Listed here are 7 crystals that contain carbon together with their density of states near the Fermi level and formation energy. The calculations used PW91 as implemented in Quantum ESPRESSO. The mean atomic mass is not a calculated result. It follows from the formula.

```
crystal,mean atomic mass (u),DOS within 0.2 eV of the Fermi level (states/eV per atom),formation energy (eV/atom)
ZrTiC2 (P4/mmm),40.78,0.15,-0.842
Hf4C3N (Pm-3m),95.50,0.17,-1.269
ZrHfCN (P4/mmm),73.93,0.24,-1.434
BaC2 (P6/mmm),53.78,0.27,1.285
HfTaCN (P4/mmm),96.36,0.33,-1.173
HfTi2CN2 (P-3m1),52.37,0.34,-1.518
HfNb2CN2 (P-3m1),67.39,0.39,-1.173
```

The formation energy and the density of states near the Fermi level of these crystals vary independently, as far as the table shows. The formation energy is highest for BaC2 and lowest for HfTi2CN2, at 1.285 eV/atom and −1.518 eV/atom respectively.